### Calculated band gaps of crystals that contain germanium

The following values of band gaps for 12 crystals that contain germanium are calculated, not measured. The calculations used rSCAN as implemented in VASP. The crystal structures were relaxed beforehand with rev-vdW-DF2. The mean atomic mass column is derived from the formula, not from the calculations.

| crystal | structure | band gap (eV) | mean atomic mass (u) |
|---|---|---|---|
| Si7GeC6 | R3m | 0.000 | 24 |
| MgGeO2 | P4/nmm | 1.860 | 32 |
| TiGeO3 | R-3 | 1.272 | 34 |
| NbSi5Ge3C3 | P3m1 | 0.000 | 41 |
| Ti5Ge3Sn3C5 | P3m1 | 0.000 | 55 |
| GePbO2 | P4/nmm | 1.450 | 78 |
| GeSb2Te2S2 | R3m | 0.263 | 91 |
| Ge3Sn3Pb5C5 | P3m1 | 0.000 | 104 |
| GeI2 | CdI2 type | 2.204 | 109 |
| In2GeSnTe5 | R3m | 0.000 | 118 |
| GeBiSbTe4 | R3m | 0.436 | 131 |
| Ge2Bi2Te5 | R3m | 0.341 | 133 |

In this table there is no clear relation between the mean atomic mass and the band gap. Among the 3 crystals that contain oxygen, the band gap averages 1.527 eV. Among the remaining crystals it averages 0.360 eV.